## Crystals of space group P-62m that contain phosphorus: formation energy, lattice parameter a and density

Calculations with PBEsol in VASP 6.6.1 give the formation energy, lattice parameter a and density of the 16 crystals of space group P-62m that contain phosphorus shown in the table.

| crystal | formation energy (eV/atom) | a (Å) | density (g/cm³) |
|---|---|---|---|
| ScAuP | -0.819 | 6.70 | 9.0 |
| Ga2Ni6P | -0.459 | 6.24 | 8.5 |
| TaGaP | -0.251 | 6.92 | 10.1 |
| Re3P2S3 | 0.010 | 6.90 | 10.1 |
| ScRuP | -1.248 | 6.49 | 6.7 |
| TiCrP | -1.048 | 6.34 | 5.8 |
| Zr3P2S3 | -1.248 | 7.07 | 4.7 |
| Ti3P2S3 | -0.995 | 6.72 | 3.9 |
| RuMoP | -0.298 | 7.07 | 9.4 |
| NiPdP | -0.539 | 5.95 | 8.9 |
| VGaP | -0.286 | 6.49 | 6.2 |
| HfMoP | -1.056 | 6.86 | 11.1 |
| Ru2P | -0.407 | 5.98 | 9.9 |
| Ni6Sn2P | -0.350 | 6.42 | 8.9 |
| Ti2P | -1.155 | 6.56 | 4.9 |
| ZrMoP | -1.086 | 6.89 | 7.7 |

The lattice parameter a of these crystals shows no clear dependence on their density. For the 3 crystals that contain nickel, the mean lattice parameter a is 6.20 Å, against 6.69 Å for the others.